Point defects in crystals that contain selenium: gap between filled and empty levels, defect formation energy and maximum shift of a host atom

We calculated the gap between filled and empty levels, defect formation energy and maximum shift of a host atom of 17 point defects in crystals that contain selenium with r2SCAN+D3(BJ). The runs were done in VASP 6.6.1. The table shows the results.

| crystal | crystal structure | defect | gap between filled and empty levels (eV) | defect formation energy (eV) | max. shift of a host atom (Å) |
|---|---|---|---|---|---|
| W2SeS3 | P-3m1 | Se-on-S antisite (site 2 of 3), cell of 36 atoms | 0.947 | 0.5 | 0.044 |
| Bi2SeO5 | Aem2 | Xe interstitial, cell of 33 atoms | 3.071 | 3.7 | 0.749 |
| MoSe2 | P6_3/mmc | H interstitial, cell of 25 atoms | 0.000 | 1.2 | 0.044 |
| ZrHfSe2S2 | Pm | H interstitial, cell of 25 atoms | 0.000 | 0.9 | 0.145 |
| W2Mo2Se3S5 | P3m1 | S vacancy (site 5 of 5), cell of 35 atoms | 0.536 | 3.7 | 0.044 |
| HfSn2SeS5 | P3m1 | S-on-Se antisite, cell of 36 atoms | 1.243 | -0.3 | 0.027 |
| HfSeS | P3m1 | Hf vacancy (site 5 of 5), cell of 44 atoms | 0.651 | 7.9 | 0.871 |
| SiSe2 | P2_1/c | Si vacancy (site 2 of 2), cell of 23 atoms | 2.146 | 2.3 | 1.279 |
| Mo2Se3S | Imm2 | Mo vacancy (next to 2 S and 4 Se), cell of 23 atoms | 0.000 | 6.1 | 0.165 |
| SnSe2 | CdI2 type | Sn vacancy, cell of 26 atoms | 0.356 | 2.1 | 0.937 |
| HfPtSe2S2 | Pm | Pt-on-Hf antisite, cell of 24 atoms | 0.833 | 3.6 | 0.256 |
| AlSe | C2/m | Se interstitial, cell of 37 atoms | 2.004 | -0.4 | 1.145 |
| BiSbTe2Se | P2/m | Sb interstitial, cell of 31 atoms | 0.000 | 2.2 | 2.697 |
| W4Se3S5 | Cm | W vacancy (site 1 of 4), cell of 23 atoms | 0.051 | 5.6 | 0.413 |
| HfPtSnSe6 | P3m1 | Hf vacancy, cell of 35 atoms | 0.000 | 7.5 | 0.225 |
| WMoSe2S2 | P3m1 | S vacancy (site 4 of 4), cell of 35 atoms | 0.046 | 3.7 | 0.041 |
| HfSe2 | CdI2 type | H interstitial, cell of 28 atoms | 0.000 | 1.4 | 0.217 |

There is no clear link between the gap between filled and empty levels and the defect formation energy here. The defect formation energy is highest for the Hf vacancy in HfSeS (7.9 eV) and lowest for the Se interstitial in AlSe (-0.4 eV).

All defects are neutral. Atoms are exchanged with the pure elements.